This table holds calculated values, not measured ones: the formation energy, effective electron mass and band gap of 10 crystals that contain caesium, obtained with r2SCAN in GPAW 26.7.0. The column for mean atomic mass needs no calculation. It follows from the formula of each crystal.

```
crystal               mean atomic mass (u)  formation energy (eV/atom)  electron mass (mₑ)  band gap (eV)
Cs4PdPtC4 (P-3m1)                       88                     −0.1603                0.41          1.625
Cs3RbH4 (Pm-3m)                         61                     −0.2550                0.50          2.189
CsSnP (P6_3mc)                          94                     −0.4200                0.16          0.828
Cs3KTi2Ag4Te8 (Amm2)                   110                     −0.8714                1.02          1.143
Cs3SbAsI9 (P3m1)                       124                     −1.1523                0.29          1.631
CsKPbH6O6 (R3)                          32                     −1.2450                0.51          2.835
Cs2LiVS4 (Fddd)                         56                     −1.4458                1.64          1.875
Cs2SiCl6 (Fm-3m)                        56                     −1.8032                0.67          3.849
CsI (CsCl type)                        130                     −1.9158                0.30          4.507
CsMo2BiO8 (P-3m1)                       55                     −2.0495                1.60          3.814
```

- Crystals with a higher formation energy mostly have a smaller band gap.
- Compare Cs4PdPtC4 with CsSnP. Although Cs4PdPtC4 has the higher formation energy, −0.1603 eV/atom against −0.4200 eV/atom, its band gap of 1.625 eV is larger than that of CsSnP, 0.828 eV.
- Of all the crystals here, CsI has the largest band gap (4.507 eV), while CsSnP has the smallest (0.828 eV).